Crystals of three elements: electronic permittivity, shear modulus and longitudinal speed of sound

Here we collect calculated electronic permittivity, shear modulus and longitudinal speed of sound for 10 crystals of three elements. The calculations used PBEsol and were run in VASP.

| crystal | structure | electronic relative permittivity | shear modulus (GPa) | longitudinal speed of sound (km/s) |
|---|---|---|---|---|
| CsNaCl2 | Cmcm | 2.6 | 10 | 3.184 |
| As2PN5 | Cm | 6.4 | 80 | 6.570 |
| Ge2N2O | Cmc2_1 | 4.1 | 61 | 5.947 |
| BaMoO4 | I4_1/a | 3.7 | 25 | 4.389 |
| NaHF2 | R-3m | 1.7 | 11 | 4.764 |
| TiPtSn | half-Heusler | 19.9 | 61 | 4.756 |
| Mg4CdS5 | I-4m2 | 4.5 | 18 | 5.567 |
| Li2SnO3 | Cmc2_1 | 3.6 | 27 | 4.795 |
| GaCuO2 | P6_3/mmc | 5.9 | 62 | 6.316 |
| B12SbP | R3m | 8.0 | 158 | 10.559 |

The longitudinal speed of sound and the shear modulus tend to go together in this table: a higher longitudinal speed of sound usually comes with a higher shear modulus. The trend does not hold for Mg4CdS5 and TiPtSn. The longitudinal speed of sound is 5.567 km/s for Mg4CdS5 and 4.756 km/s for TiPtSn, while the shear modulus is 18 GPa and 61 GPa respectively, so the shear modulus of Mg4CdS5 is lower. The same kind of deviation appears when NaHF2 is compared with BaMoO4. The longitudinal speed of sound is higher for NaHF2 than for BaMoO4, at 4.764 km/s and 4.389 km/s respectively, whereas the shear modulus is lower for NaHF2 than for BaMoO4, at 11 GPa against 25 GPa.